# Calculated maximum atomic spin moment and gap between filled and empty levels of copper-doped crystals

The table below lists the maximum atomic spin moment and gap between filled and empty levels of 6 copper-doped crystals, all calculated with PBEsol in CP2K 2026.2.

| crystal | crystal structure | defect | max. spin moment of an atom (μB) | gap between filled and empty levels (eV) |
|---|---|---|---|---|
| MgTiGeO5 | Amm2 | Cu-doped, cell of 48 atoms | 0.67 | 1.3 |
| Zr2HfSnS2O6 | Fmm2 | Cu-doped, cell of 24 atoms | 0.64 | 0.8 |
| PbF2 | Immm | Cu-doped, +1.6% biaxial strain in the (110) plane, cell of 24 atoms | 0.79 | 2.0 |
| CdH2O2 | Cm | Cu-doped, cell of 30 atoms | 0.67 | 0.9 |
| ZrHfO4 | Pc | Cu-doped, cell of 24 atoms | 0.57 | 0.0 |
| HfO2 | Pca2_1 | Cu-doped, cell of 24 atoms | 0.44 | 0.3 |

Crystals with a larger gap between filled and empty levels mostly show a larger maximum atomic spin moment too, although not every pair need follow this. Compare Cu-doped HfO2 and Cu-doped ZrHfO4. Cu-doped HfO2 has the larger gap between filled and empty levels, 0.3 eV against 0.0 eV, yet the maximum atomic spin moment of Cu-doped HfO2, at 0.44 μB, is smaller than the 0.57 μB of Cu-doped ZrHfO4. Of the crystals listed, 3 contain hafnium. Their maximum atomic spin moment averages 0.55 μB, against 0.71 μB for the remaining ones. Looking at the maximum atomic spin moment, the largest value belongs to Cu-doped PbF2 (0.79 μB) and the smallest to Cu-doped HfO2 (0.44 μB).